### Crystals of space group P6_222: minimum optical phonon frequency, band gap and mean nearest-neighbour distance

Calculations with PBEsol in VASP gave the minimum optical phonon frequency, band gap and mean nearest-neighbour distance of the 12 crystals of space group P6_222 in this table.

```
crystal  min. optical phonon at Γ (cm⁻¹)  band gap (eV)  mean nearest-neighbour distance (Å)
CO2                                 -245           6.17                               1.3889
SiO2                                 -65           5.52                               1.6169
SiS2                                 -59           2.02                               2.1428
CdF2                                 -39           3.71                               2.1155
TiO2                                 -30           3.39                               1.8083
SiSe2                                -29           0.91                               2.3052
MgF2                                  15           6.51                               1.8657
ZnS                                   50           1.55                               2.3558
MoSn2                                 85           0.20                               2.8824
TaSi2                                109           0.00                               2.5661
VSi2                                 156           0.00                               2.4716
CrSi2                                205           0.34                               2.4534
```

- Where the mean nearest-neighbour distance is larger, the minimum optical phonon frequency tends to be higher as well.
- MoSn2 breaks this tendency: its mean nearest-neighbour distance is larger than that of CrSi2 (2.8824 Å against 2.4534 Å), yet its minimum optical phonon frequency is lower (85 cm⁻¹ against 205 cm⁻¹).
- For the 3 crystals that contain oxygen, the mean minimum optical phonon frequency is -113 cm⁻¹. For the rest it is 55 cm⁻¹.

In the table, a negative frequency stands for an imaginary one. An imaginary frequency means that the structure is not stable in this form.